## Calculated gap between filled and empty levels and defect formation energy for point defects in crystals that contain nitrogen

I ran PBEsol calculations in Quantum ESPRESSO for 7 point defects in crystals that contain nitrogen and collected their gap between filled and empty levels and defect formation energy in the table below.

\begin{tabular}{lrrrr}
\hline
crystal & crystal structure & defect & gap between filled and empty levels (eV) & defect formation energy (eV) \\
\hline
AlGaInN3 & P3m1 & N vacancy (next to 1 Al and 3 In), cell of 35 atoms & 0.00 & 1.840 \\
GaAl3N4 & P-42m & Ga vacancy, −3\% biaxial strain in the (001) plane, cell of 31 atoms & 0.47 & 7.564 \\
SiGe5N8 & Pm & N vacancy (site 3 of 8), cell of 27 atoms & 0.00 & 2.728 \\
AlInBN3 & Cm & B-on-Al antisite (site 2 of 2), cell of 36 atoms & 0.79 & 1.221 \\
ScGaN2 & P3m1 & Sc vacancy, cell of 35 atoms & 0.48 & 10.115 \\
Y2ScInN4 & C2/m & Cu interstitial, cell of 33 atoms & 0.00 & 3.664 \\
Al2GaInN4 & Cm & N-on-Ga antisite, cell of 32 atoms & 0.61 & 6.402 \\
\hline
\end{tabular}

In this set, knowing the defect formation energy of a crystal tells me little about its gap between filled and empty levels. Mean gap between filled and empty levels: 0.47 eV for the 4 crystals that contain aluminium, 0.16 eV for the others. For these energies the defects are neutral, and atoms are added or removed by exchange with the pure elements.